The table lists the lattice parameter a and density of states near the Fermi level of 6 crystals of space group I4/mmm that contain aluminium. All values were calculated with optB86b-vdW in VASP.

| crystal | a (Å) | DOS within 0.2 eV of the Fermi level (states/eV per atom) |
|---|---|---|
| Mn3Al | 3.767 | 0.99 |
| TaAl2Cu | 3.791 | 1.09 |
| TiAl3 | 3.885 | 0.35 |
| HfAl3 | 3.986 | 0.29 |
| ZrAl3 | 4.004 | 0.27 |
| BaAl4 | 4.565 | 0.26 |

TaAl2Cu has the highest density of states near the Fermi level in the table, 1.09 states/eV per atom. The lowest density of states near the Fermi level belongs to BaAl4, with 0.26 states/eV per atom. As a rule, the density of states near the Fermi level is lower in the crystals whose lattice parameter a is larger. The rule is not strict. The trend fails for TaAl2Cu and Mn3Al. Their lattice parameter a values are 3.791 Å and 3.767 Å. Their density of states near the Fermi level values are 1.09 states/eV per atom and 0.99 states/eV per atom. The density of states near the Fermi level of TaAl2Cu is higher, although its lattice parameter a is larger. Going down the group in TiAl3 0.35 states/eV per atom, ZrAl3 0.27 states/eV per atom, HfAl3 0.29 states/eV per atom, the density of states near the Fermi level does not follow a single trend.